# Effective electron mass, band gap, density and mean nearest-neighbour distance across crystals of space group R32, calculated values

This memo covers 7 crystals of space group R32. For each one the table gives the effective electron mass, band gap, density and mean nearest-neighbour distance, calculated with PBEsol in VASP. Band gaps from PBEsol usually underestimate the measured values.

```
crystal,electron mass (mₑ),band gap (eV),density (g/cm³),mean nearest-neighbour distance (Å)
BaSc2SnO6,0.385,1.212,5.5,2.0500
AlInS3,0.136,1.492,4.1,2.4471
AlIn3O6,0.203,1.728,6.7,2.0130
LaAl2SbO6,0.289,1.737,6.4,1.9936
Ce2CdHgO6,2.329,1.971,7.6,2.1780
MgZrAl2O6,0.645,3.755,4.7,1.9074
MgSiO3,0.383,5.020,3.8,1.8425
```

Band gap and mean nearest-neighbour distance broadly move in opposite directions. Most crystals with a larger band gap have a smaller mean nearest-neighbour distance. One exception is Ce2CdHgO6: its band gap is larger than that of AlIn3O6 (1.971 eV against 1.728 eV), yet its mean nearest-neighbour distance is larger (2.1780 Å against 2.0130 Å). Of all entries, MgSiO3 shows the largest band gap (5.020 eV), while BaSc2SnO6 shows the smallest band gap (1.212 eV).